For 6 crystals that contain carbon, the density, formation energy, Poisson's ratio and mean nearest-neighbour distance were computed with VASP 6.6.1 using PBE. The values are collected in the table below.

| crystal | structure | density (g/cm³) | formation energy (eV/atom) | Poisson's ratio | mean nearest-neighbour distance (Å) |
|---|---|---|---|---|---|
| NaLi2C3N3O3 | Cm | 1.79 | -1.01 | 0.336 | 1.4583 |
| Ca2SiCO6 | R32 | 2.64 | -2.50 | 0.310 | 1.6221 |
| Zr4CN3 | Pm-3m | 7.03 | -1.59 | 0.232 | 2.3122 |
| Si7C | P-43m | 2.47 | 0.17 | 0.215 | 2.1385 |
| Sc3InC | Pm-3m | 4.59 | -0.70 | 0.173 | 2.4671 |
| SiC | zinc blende | 3.17 | -0.27 | 0.160 | 1.8963 |

No crystal in the table exceeds Si7C in formation energy (0.17 eV/atom), and none falls below Ca2SiCO6 (-2.50 eV/atom). Broadly speaking, Poisson's ratio and formation energy move in opposite directions: the crystals whose Poisson's ratio is higher mostly show a lower formation energy. Counter to this trend, the Poisson's ratio of NaLi2C3N3O3 (0.336) is higher than that of Ca2SiCO6 (0.310), and yet the formation energy of NaLi2C3N3O3 (-1.01 eV/atom) is higher than that of Ca2SiCO6 (-2.50 eV/atom).